Density and mean nearest-neighbour distance of crystals of three elements

The table below lists the density and mean nearest-neighbour distance of 10 crystals of three elements, calculated with PBEsol in GPAW. The mean atomic mass follows from the formula alone and is not computed.

| crystal | mean atomic mass (u) | density (g/cm³) | mean nearest-neighbour distance (Å) |
|---|---|---|---|
| AlBN2 (R3m) | 16.5 | 3.32 | 1.64 |
| FeCoB2 (Pmn2_1) | 34.1 | 7.36 | 1.95 |
| Si3PbC4 (P-43m) | 42.4 | 5.90 | 1.96 |
| Cu3PS4 (P-43m) | 43.7 | 4.28 | 2.17 |
| GeSb2O5 (Cmc2_1) | 49.5 | 5.84 | 1.89 |
| LuNbO4 (Cmmm) | 55.3 | 7.26 | 2.01 |
| Zn2SeS (P3m1) | 60.4 | 4.83 | 2.36 |
| InAsS2 (P-6m2) | 63.5 | 4.84 | 2.58 |
| K2AgAs (Cmcm) | 65.2 | 3.75 | 2.95 |
| Ni3Au3Sn2 (Pm) | 125.6 | 13.46 | 2.61 |

Of all entries, K2AgAs has the largest mean nearest-neighbour distance (2.95 Å) and AlBN2 the smallest (1.64 Å). Crystals with a higher mean atomic mass tend to have a larger mean nearest-neighbour distance as well. The trend does not hold for every pair. GeSb2O5 has the higher mean atomic mass (49.5 u against 42.4 u), yet its mean nearest-neighbour distance is smaller than that of Si3PbC4 (1.89 Å against 1.96 Å).